**Calculated density of states near the Fermi level, degree of spin polarisation near the Fermi level and net spin moment per atom of crystals that contain arsenic**

Below are density of states near the Fermi level, degree of spin polarisation near the Fermi level and net spin moment per atom for 7 crystals that contain arsenic, as obtained from calculations with LDA in Quantum ESPRESSO. The crystal structures were relaxed with PBEsol beforehand. The mean atomic mass follows directly from the composition and is not a calculation result.

| crystal | structure | DOS within 0.2 eV of the Fermi level (states/eV per atom) | mean atomic mass (u) | degree of spin polarisation (%) | net moment per atom (μB) |
|---|---|---|---|---|---|
| Co3As | Pm-3n | 1.55 | 62.93 | 75.0 | 1.0 |
| AlFeAs2Se6 | R3m | 0.59 | 70.65 | 39.1 | 0.3 |
| FeNiAsBr | P3m1 | 1.21 | 67.34 | 38.1 | 0.5 |
| VFeAs2 | P-3m1 | 1.00 | 64.16 | 33.0 | 0.3 |
| Fe3As | Pm-3n | 0.67 | 60.61 | 32.0 | 1.7 |
| VMnAs2 | P-3m1 | 0.84 | 63.93 | 20.1 | 0.6 |
| NbMnAs2 | P-3m1 | 0.63 | 74.42 | 17.8 | 0.5 |

A higher mean atomic mass mostly goes with a smaller net spin moment per atom in this table. The tendency does not hold for NbMnAs2 compared with VFeAs2. With mean atomic mass values of 74.42 u and 64.16 u, their net spin moments per atom are 0.5 μB and 0.3 μB, so the net spin moment per atom of NbMnAs2 is larger.